# Crystals of three elements and their Poisson's ratio and density

We ran PBE+D3(BJ) calculations in VASP 6.6.1 for 7 crystals of three elements. The table shows the resulting Poisson's ratio and density.

```json
[
  {"crystal": "HfTeS (R3m)", "Poisson's ratio": 0.3364, "density (g/cm³)": 7.3},
  {"crystal": "Al3GaSb4 (P-43m)", "Poisson's ratio": 0.2671, "density (g/cm³)": 4.6},
  {"crystal": "Mg4I5Br3 (Cm)", "Poisson's ratio": 0.2588, "density (g/cm³)": 4.3},
  {"crystal": "BeBrCl (Pccm)", "Poisson's ratio": 0.2336, "density (g/cm³)": 2.8},
  {"crystal": "Be4I5Br3 (P1)", "Poisson's ratio": 0.2267, "density (g/cm³)": 4.0},
  {"crystal": "BiAsF10 (P4/m)", "Poisson's ratio": 0.2168, "density (g/cm³)": 4.4},
  {"crystal": "Zr3Se4S2 (C2/m)", "Poisson's ratio": 0.2093, "density (g/cm³)": 5.1}
]
```

Poisson's ratio and density seem unrelated in this set of crystals. Neither follows the other in a clear way. Of all crystals in the table, HfTeS has the highest density (7.3 g/cm³). BeBrCl has the lowest density (2.8 g/cm³). Split the table into two groups. The 3 crystals that contain bromine have a mean density of 3.7 g/cm³. The rest have a mean of 5.3 g/cm³.